Properties of selenium-doped crystals that contain oxygen: gap between filled and empty levels and change in volume per atom

Calculations with PBEsol, performed in the unnamed plane-wave code, provide the gap between filled and empty levels and change in volume per atom of the 10 selenium-doped crystals that contain oxygen shown below.

```
crystal   crystal structure                      defect  gap between filled and empty levels (eV)  change in volume (%)
Sr3MoO6              P2_1/c  Se-doped, cell of 40 atoms                                      1.83                   3.4
SiO2                   Ibam  Se-doped, cell of 54 atoms                                      4.20                   3.7
SrZrO3                 Pnma  Se-doped, cell of 40 atoms                                      2.89                   3.5
CaSiO3     cubic perovskite  Se-doped, cell of 40 atoms                                      2.37                   6.3
ZnSnO3                  R-3  Se-doped, cell of 40 atoms                                      0.05                   2.1
TiO2               P4_2/mnm  Se-doped, cell of 48 atoms                                      1.37                   3.6
YVO4                 I4_1/a  Se-doped, cell of 24 atoms                                      1.25                   6.1
MgAl2O4                Cmcm  Se-doped, cell of 70 atoms                                      3.24                   3.3
Bi2SiO5              Cmc2_1  Se-doped, cell of 32 atoms                                      2.28                   6.1
Ba3ZnN2O             P4/mmm  Se-doped, cell of 28 atoms                                      0.00                   4.6
```

The change in volume per atom and the gap between filled and empty levels of these crystals show no evident connection. Taken as a group, the 3 crystals that contain silicon average 5.4 % in change in volume per atom. The others average 3.8 %.